The density of states near the Fermi level and net spin moment per atom of 7 films that contain iron were determined by r2SCAN+rVV10 calculations in the unnamed plane-wave code and are presented below. The crystal structures were relaxed beforehand with PBEsol.

| crystal | crystal structure | film | DOS within 0.2 eV of the Fermi level (states/eV per atom) | net moment per atom (μB) |
|---|---|---|---|---|
| LaFeSi(100) | P4/nmm | 4.0 Å | 0.5 | 0.3 |
| Fe2O3(0001) | R-3c | 6.6 Å | 0.5 | 1.3 |
| FeMoSi2(100) | P2_1 | 13.9 Å | 0.6 | 0.5 |
| FeNi(110) | P4/mmm | 8.7 Å | 0.7 | 1.8 |
| ThFe2SiC(100) | Cmcm | 5.8 Å | 0.7 | 0.6 |
| GaFe3(111) | Cu3Au type | 4.2 Å | 0.8 | 2.0 |
| FeNi2(110) | I4/mmm | 5.2 Å | 0.9 | 1.5 |

With some exceptions, the crystals with a larger net spin moment per atom also show a higher density of states near the Fermi level. A counterexample is given by Fe2O3(0001) and FeMoSi2(100). With a net spin moment per atom of 1.3 μB, Fe2O3(0001) exceeds FeMoSi2(100) (0.5 μB) in this respect, but its density of states near the Fermi level, 0.5 states/eV per atom, is lower than the 0.6 states/eV per atom found for FeMoSi2(100).